Films that contain oxygen and their calculated electron affinity, ionisation energy and band gap

Here are 18 films that contain oxygen with their electron affinity, ionisation energy and band gap. Every value comes from a PBEsol calculation in SIESTA. The atoms sit where a prior PBE relaxation put them.

| crystal | crystal structure | film | electron affinity (eV) | ionisation energy (eV) | band gap (eV) |
|---|---|---|---|---|---|
| HfO2(001) | Pbca | 10.2 Å | 3.6 | 7.14 | 3.592 |
| KBrO3(11-20) | R3m | 15.1 Å | 2.4 | 6.38 | 4.009 |
| Ba2ZnMoO6(110) | Fm-3m | 11.6 Å | 3.3 | 5.18 | 1.883 |
| Li2ZrO3(010) | C2/c | 4.5 Å | 2.9 | 4.61 | 1.679 |
| LaAgSO(100) | P4/nmm | 8.2 Å | 2.5 | 4.00 | 1.504 |
| Al2Ga2SiO8(001) | C2/m | 7.5 Å | 5.3 | 6.67 | 1.393 |
| YTaO4(010) | C2/c | 16.6 Å | 3.5 | 6.97 | 3.449 |
| Sr4Bi2O(100) | I4/mmm | 10.1 Å | 1.8 | 2.24 | 0.393 |
| MgWO4(001) | P2/c | 5.0 Å | 3.3 | 7.63 | 4.286 |
| Si2N2O(010) | Cmc2_1 | 8.3 Å | 3.7 | 6.57 | 2.897 |
| SiGeO4(010) | Cmmm | 6.2 Å | 5.9 | 8.03 | 2.170 |
| TiO2(010) | Pbca | 9.3 Å | 5.1 | 7.73 | 2.586 |
| InCu3O2(0001) | R-3m | 6.5 Å | 3.9 | 4.78 | 0.896 |
| LiTaO3(0001) | R-3 | 19.3 Å | 2.4 | 6.78 | 4.393 |
| PbSeO3(001) | P2_1/m | 12.8 Å | 2.7 | 5.82 | 3.162 |
| LuNbO4(001) | P2_1 | 5.3 Å | 1.4 | 3.76 | 2.383 |
| NbBO4(110) | I4_1/amd | 6.7 Å | 5.1 | 7.72 | 2.604 |
| ZrGeO4(100) | I-4m2 | 7.7 Å | 4.0 | 6.60 | 2.558 |

On the whole, the crystals with a higher ionisation energy are also the ones with a larger electron affinity. LiTaO3(0001) breaks this: its ionisation energy is higher than that of InCu3O2(0001), 6.78 eV against 4.78 eV, yet its electron affinity is smaller, 2.4 eV against 3.9 eV. With ionisation energy values of 6.67 eV and 6.78 eV, Al2Ga2SiO8(001) and LiTaO3(0001) are close. Their electron affinities, 5.3 eV and 2.4 eV, are far apart.